Listed here are 8 crystals of three elements with their Young's modulus, mean nearest-neighbour distance and elastic constant C33. These are calculated values, obtained with MACE-MPA-0 in MACE 0.3.16, not measurements.

```json
[
  {"crystal": "AlBN2 (P3m1)", "Young's modulus (GPa)": 321, "mean nearest-neighbour distance (Å)": 1.639, "C33 (GPa)": 589.3},
  {"crystal": "Si3PbC4 (P3m1)", "Young's modulus (GPa)": 250, "mean nearest-neighbour distance (Å)": 1.948, "C33 (GPa)": 369.4},
  {"crystal": "Fe2CoNi2 (I4mm)", "Young's modulus (GPa)": 170, "mean nearest-neighbour distance (Å)": 2.479, "C33 (GPa)": 212.0},
  {"crystal": "NiPtRu6 (P-6m2)", "Young's modulus (GPa)": 408, "mean nearest-neighbour distance (Å)": 2.656, "C33 (GPa)": 532.9},
  {"crystal": "Hf2FePt3 (R-3m)", "Young's modulus (GPa)": 231, "mean nearest-neighbour distance (Å)": 2.694, "C33 (GPa)": 356.9},
  {"crystal": "In4NiCu (I422)", "Young's modulus (GPa)": 64, "mean nearest-neighbour distance (Å)": 2.765, "C33 (GPa)": 89.3},
  {"crystal": "AlIn2Sb3 (I-4m2)", "Young's modulus (GPa)": 50, "mean nearest-neighbour distance (Å)": 2.777, "C33 (GPa)": 58.6},
  {"crystal": "InAu6Sn (P-6m2)", "Young's modulus (GPa)": 27, "mean nearest-neighbour distance (Å)": 2.921, "C33 (GPa)": 88.6}
]
```

As a rule, crystals with a higher Young's modulus also have a higher elastic constant C33, though the tendency is not strict. Compare NiPtRu6 with AlBN2: the Young's modulus of NiPtRu6 is higher (408 GPa against 321 GPa), while its elastic constant C33 is lower (532.9 GPa against 589.3 GPa). This runs against the tendency. A mean elastic constant C33 of 78.8 GPa is found for the 3 crystals that contain indium, against 412.1 GPa for all other crystals in the table. The highest elastic constant C33 in the table belongs to AlBN2 (589.3 GPa). The lowest elastic constant C33 belongs to AlIn2Sb3 (58.6 GPa).